Maximum shift of a host atom and maximum gap near the Fermi level in point defects in crystals that contain aluminium

For 11 point defects in crystals that contain aluminium I computed the maximum shift of a host atom and maximum gap near the Fermi level using PBEsol as implemented in VASP. The values are collected below.

| crystal | crystal structure | defect | max. shift of a host atom (Å) | max. gap near the Fermi level (eV) |
|---|---|---|---|---|
| Al5GaSb6 | Pm | Ga-on-Al antisite (site 3 of 5), cell of 24 atoms | 0.0 | 0.59 |
| AlInAs2 | P-4m2 | As vacancy, cell of 31 atoms | 0.6 | 0.80 |
| Al3In2As4P | Imm2 | In vacancy (next to 4 As), cell of 29 atoms | 0.4 | 0.90 |
| Al5InAs6 | P3m1 | In-on-Al antisite (site 4 of 5), cell of 48 atoms | 0.1 | 0.92 |
| GaAl3N4 | P-42m | N interstitial, −3% biaxial strain in the (001) plane, cell of 33 atoms | 0.7 | 1.17 |
| YAl6GaN8 | Pm | N vacancy (site 7 of 8), cell of 31 atoms | 0.1 | 1.66 |
| AlGa5N6 | P3m1 | N vacancy (site 4 of 6), cell of 47 atoms | 0.1 | 1.86 |
| AlGaIn2O6 | Cm | O vacancy (site 4 of 6), cell of 29 atoms | 0.3 | 2.03 |
| AlN | wurtzite | H interstitial, cell of 49 atoms | 0.0 | 2.22 |
| AlGa2N3 | Imm2 | O interstitial, cell of 31 atoms | 0.6 | 2.29 |
| Al5GaN6 | P31m | O interstitial, cell of 37 atoms | 0.5 | 3.50 |

Knowing the maximum gap near the Fermi level of a crystal in this table tells me little about its maximum shift of a host atom. Of all entries, the O interstitial in Al5GaN6 comes out with the largest maximum gap near the Fermi level (3.50 eV), while the Ga-on-Al antisite in Al5GaSb6 has the smallest (0.59 eV).